PBEsol calculations in the unnamed code supplied the band gap and electron affinity of the 6 films with (110) faces in the following table.

| crystal | crystal structure | film | band gap (eV) | electron affinity (eV) |
|---|---|---|---|---|
| Cd2Ge2As3N(110) | – | 8 Å, N at the surface | 0.53 | 4.440 |
| InP(110) | zinc blende | 22.8 Å | 0.86 | 4.306 |
| HfCu2Se3(110) | C2/m | 7.5 Å | 1.03 | 4.229 |
| AlP(110) | zinc blende | 17.4 Å | 1.04 | 4.677 |
| SiGe(110) | zinc blende | 7.9 Å, H-capped | 1.14 | 3.399 |
| WSnO4(110) | I4_1md | 4.8 Å | 3.48 | 2.818 |

On the whole, the band gap is smaller where the electron affinity is larger. The tendency fails for AlP(110) relative to InP(110): the electron affinity is larger for AlP(110) (4.677 eV, as against 4.306 eV), whereas the band gap is larger (1.04 eV, as against 0.86 eV). The band gap ranges from 0.53 eV for Cd2Ge2As3N(110) to 3.48 eV for WSnO4(110).